Using VASP with r2SCAN+D3(BJ), the formation energy and band gap were calculated for 12 crystals that contain beryllium, and the results are gathered in the table.

| crystal | structure | formation energy (eV/atom) | band gap (eV) |
|---|---|---|---|
| BeCu3Te4 | P-43m | -0.11 | 0.0 |
| BeCu3S4 | P-43m | -0.52 | 0.0 |
| BeCl2 | fluorite | -0.52 | 2.5 |
| BeS | NiAs type | -0.72 | 1.8 |
| La2Be3P4 | P-6m2 | -0.78 | 0.0 |
| Be2IBr3 | Cm | -1.20 | 5.4 |
| BeS | zinc blende | -1.27 | 3.6 |
| Be4IBr6Cl | Pm | -1.30 | 5.5 |
| BeCl2 | CdI2 type | -1.39 | 6.5 |
| BeBrCl | Ima2 | -1.48 | 6.4 |
| Be2BrCl3 | Cm | -1.56 | 6.7 |
| BeCl2 | Ibam | -1.65 | 7.1 |

Broadly, crystals with a larger band gap tend to have a lower formation energy. Not every crystal follows this pattern. Compare BeCl2 (fluorite) and La2Be3P4, whose band gap values are 2.5 eV and 0.0 eV, respectively. Although the band gap of BeCl2 (fluorite) is larger, its formation energy (-0.52 eV/atom) is higher than that of La2Be3P4 (-0.78 eV/atom). Splitting the table helps here: the 6 crystals that contain chlorine average 5.8 eV in band gap, the remaining ones 1.8 eV.